Each of the 12 crystals of space group Cmmm in the table was calculated with SevenNet-l3i5 using SevenNet, and the columns give their shear modulus, mean nearest-neighbour distance and Debye temperature.

| crystal | shear modulus (GPa) | mean nearest-neighbour distance (Å) | elastic Debye temperature (K) |
|---|---|---|---|
| ZrTa2NbN4 | 64 | 2.23 | 361.1 |
| AlCu2Ir | 59 | 2.53 | 331.5 |
| Hg4TeSe3 | 14 | 2.92 | 141.1 |
| YAl3N4 | 81 | 2.08 | 642.9 |
| Na6BrCl5 | 13 | 2.84 | 274.3 |
| LaNiPt4 | 55 | 2.71 | 245.0 |
| LuTaO4 | 81 | 2.03 | 427.0 |
| ZrTi2N | 44 | 2.14 | 383.6 |
| YSc2In2N5 | 94 | 2.30 | 551.8 |
| In4TeSeO4 | 14 | 2.41 | 180.4 |
| AgMo3 | 30 | 2.71 | 230.4 |
| AlRe2B2 | 73 | 2.14 | 361.1 |

The shear modulus ranges from 13 GPa for Na6BrCl5 to 94 GPa for YSc2In2N5. As a rule, though not always, a crystal with a higher shear modulus also has a higher Debye temperature. The trend does not hold for AlCu2Ir and ZrTi2N. With 59 GPa, AlCu2Ir has the higher shear modulus (against 44 GPa for ZrTi2N), but its Debye temperature is lower: 331.5 K against 383.6 K. If we separate the 4 crystals that contain nitrogen from the others, their mean shear modulus is 71 GPa against 42 GPa.